# Table of lattice parameter b and volume per atom for crystals of space group I2_12_12_1 that contain sulfur

Calculated lattice parameter b and volume per atom are given here for 9 crystals of space group I2_12_12_1 that contain sulfur. The method is r2SCAN, and the program is VASP.

| crystal | b (Å) | volume per atom (Å³) |
|---|---|---|
| SnSeS | 6.1006 | 30.7 |
| Cd2SeS | 6.0114 | 27.1 |
| InAgSeS | 6.0888 | 26.2 |
| GeSeS | 5.9150 | 26.2 |
| GaAgTeS | 6.2795 | 25.7 |
| GaAgSeS | 5.9811 | 23.1 |
| AlAgSeS | 5.9527 | 22.8 |
| PtSeS | 5.4627 | 21.1 |
| CuBSeS | 5.2397 | 15.4 |

The volume per atom ranges from 15.4 Å³ for CuBSeS to 30.7 Å³ for SnSeS. Crystals with a larger lattice parameter b mostly have a larger volume per atom as well. The rule has exceptions. The tendency fails for GaAgTeS and Cd2SeS. The lattice parameter b is 6.2795 Å for GaAgTeS and 6.0114 Å for Cd2SeS. The volume per atom is 25.7 Å³ for GaAgTeS and 27.1 Å³ for Cd2SeS, so that of GaAgTeS is smaller.

Calculations of this kind do not show whether all of these crystals can be made. Some of them exist only on paper.